## Maximum atomic spin moment, density and minimum optical phonon frequency in a set of crystals of space group P4/mmm

All values in the table are calculated results: the maximum atomic spin moment, density and minimum optical phonon frequency of 7 crystals of space group P4/mmm, obtained with PBE in VASP.

| crystal | max. spin moment of an atom (μB) | density (g/cm³) | min. optical phonon at Γ (cm⁻¹) |
|---|---|---|---|
| TiCrN2 | 2.42 | 5.73 | 156 |
| Eu2TeS | 6.60 | 6.39 | 47 |
| FeGe2 | 0.19 | 7.55 | 107 |
| FeSn2 | 1.79 | 7.85 | 71 |
| Fe3Co2Ni | 2.78 | 8.28 | 131 |
| Mn2ZnAu | 3.61 | 10.19 | 107 |
| CoNiW2 | 0.83 | 14.96 | 100 |

Of all the crystals in the table, TiCrN2 has the highest minimum optical phonon frequency (156 cm⁻¹) and Eu2TeS the lowest (47 cm⁻¹). Knowing the minimum optical phonon frequency of a crystal in this table does not tell us much about its density.

Volumes from PBE tend to be a bit larger than measured ones, which makes the densities a bit too low.